### Gap between filled and empty levels, substitution energy and distance to the site's neighbours for tellurium-doped crystals

The table holds calculated gap between filled and empty levels, substitution energy and distance to the site's neighbours. It covers 6 tellurium-doped crystals. The method is r2SCAN, and the program is the unnamed code.

```
crystal     crystal structure                      defect  gap between filled and empty levels (eV)  substitution energy (eV)  mean distance to neighbours (Å)
Zn2Si2As3P                 C2  Te-doped, cell of 32 atoms                                       0.0                       1.8                            2.626
GaP               zinc blende  Te-doped, cell of 54 atoms                                       0.0                       1.8                            2.642
CdSiP2                  I-42d  Te-doped, cell of 32 atoms                                       0.0                       1.6                            2.734
Mg2Si2AsP3                 C2  Te-doped, cell of 32 atoms                                       0.0                       1.5                            2.722
Al4SbAsP2                 R3m  Te-doped, cell of 32 atoms                                       0.0                       0.3                            2.682
CuPN2                   I-42d  Te-doped, cell of 32 atoms                                       0.4                       6.4                            2.370
```

Crystals with a higher substitution energy mostly have a smaller distance to the site's neighbours. Te-doped CdSiP2 and Te-doped Al4SbAsP2 are one exception to this. The substitution energy of Te-doped CdSiP2 is higher (1.6 eV against 0.3 eV). Its distance to the site's neighbours is larger (2.734 Å against 2.682 Å).

The mean substitution energy is 1.2 eV for the 3 crystals that contain arsenic. For the remaining crystals it is 3.3 eV. The substitution energy ranges from 0.3 eV for Te-doped Al4SbAsP2 to 6.4 eV for Te-doped CuPN2. The defects carry no charge. Atoms added or removed are taken from or given to the pure elements.